The densities of states near the Fermi level of 9 crystals that contain antimony were calculated with PBEsol in PySCF, and the results are collected in the following table. Before these calculations, the structures were relaxed with r2SCAN, a different method. The mean atomic mass is fixed by the formula, so it is not among the calculated results.

| crystal | mean atomic mass (u) | DOS within 0.2 eV of the Fermi level (states/eV per atom) |
|---|---|---|
| PbSb (P6/mmm) | 164.48 | 0.6 |
| SnSb (CsCl type) | 120.23 | 0.6 |
| SnSb (P6/mmm) | 120.23 | 0.5 |
| SnSb (zinc blende) | 120.23 | 1.0 |
| YSb (CsCl type) | 105.33 | 0.9 |
| GaSb (P6/mmm) | 95.74 | 0.5 |
| InBSb2 (P3m1) | 92.29 | 0.2 |
| SiSb (P6/mmm) | 74.92 | 0.5 |
| SbO2F (P4/mmm) | 43.19 | 0.1 |

Of all the crystals in the table, SnSb (zinc blende) has the highest density of states near the Fermi level, 1.0 states/eV per atom, and SbO2F the lowest, 0.1 states/eV per atom. The density of states near the Fermi level and the mean atomic mass tend to rise together: where the density of states near the Fermi level is higher, the mean atomic mass is usually higher too. SnSb (zinc blende) and PbSb go against this tendency. SnSb (zinc blende) has the higher density of states near the Fermi level (1.0 states/eV per atom against 0.6 states/eV per atom), yet its mean atomic mass is lower: 120.23 u against 164.48 u.